The table lists the minimum optical phonon frequency, volume per atom and formation energy of 11 crystals of space group Fm-3m. All values were calculated with MACE-MPA-0 in MACE 0.3.16.

```
crystal,min. optical phonon at Γ (cm⁻¹),volume per atom (Å³),formation energy (eV/atom)
NbSnPb2O6,-164,14.035,-1.7674
La2TiCuSe6,-100,23.852,-1.0862
Ni3Pd,157,12.201,0.1243
Ti3Mo,131,16.235,-0.0008
ScTaGe2O6,-251,13.260,-2.1255
La2FeSnS6,-166,21.846,-0.9488
FeSn2H6,-97,10.580,0.2340
Ba2ScRuO6,111,13.937,-2.5943
ScPb2SbO6,-138,13.781,-2.0071
Ca2ZrTiO6,-224,13.032,-3.2199
Sr2LaZrO6,-212,17.105,-2.9504
```

Among these crystals, Ni3Pd has the highest minimum optical phonon frequency (157 cm⁻¹) and ScTaGe2O6 the lowest minimum optical phonon frequency (-251 cm⁻¹). Crystals with a higher minimum optical phonon frequency tend to have a higher formation energy as well. Compare Ba2ScRuO6 with La2FeSnS6. With 111 cm⁻¹ against -166 cm⁻¹, Ba2ScRuO6 has the higher minimum optical phonon frequency. Its formation energy, however, is lower, at -2.5943 eV/atom against -0.9488 eV/atom. The 6 crystals that contain oxygen have a mean minimum optical phonon frequency of -146 cm⁻¹. For the others, the mean is -15 cm⁻¹. Some frequencies in the table may be negative. These are imaginary frequencies, and they show that the structure would not stay in this form.